## Results for sheets that contain aluminium: ionisation energy and mean nearest-neighbour distance

This table holds ionisation energy and mean nearest-neighbour distance of 19 sheets that contain aluminium, each computed with PBEsol using GPAW 26.7.0.

```
crystal      ionisation energy (eV)  mean nearest-neighbour distance (Å)
Al4P3N                        5.295                                 2.03
AlPS4                         6.200                                 2.11
Al3P2N                        4.818                                 1.96
AlFeP2S6                      4.448                                 2.14
AlB3P2N2                      5.302                                 1.61
Al6Se5S                       5.949                                 2.41
Al3BP4                        5.356                                 2.06
AlP                           5.409                                 2.27
Al2BN3                        5.408                                 1.58
BeAl2S4                       5.170                                 2.24
Al4PN3                        4.933                                 1.87
Al6TeSe3S2                    5.837                                 2.42
AlCuTe2                       4.511                                 2.65
Al3BN4                        5.445                                 1.62
AlN                           5.421                                 1.80
Al3GaTe2SeS                   5.606                                 2.50
Al3GaTe4                      4.892                                 2.59
ZnAl2O4                       4.752                                 1.80
Al2SeS                        5.985                                 2.38
```

Knowing the ionisation energy of a crystal here says little about its mean nearest-neighbour distance. Averaged over the 4 crystals that contain selenium, the ionisation energy is 5.844 eV, against 5.157 eV for the remaining ones.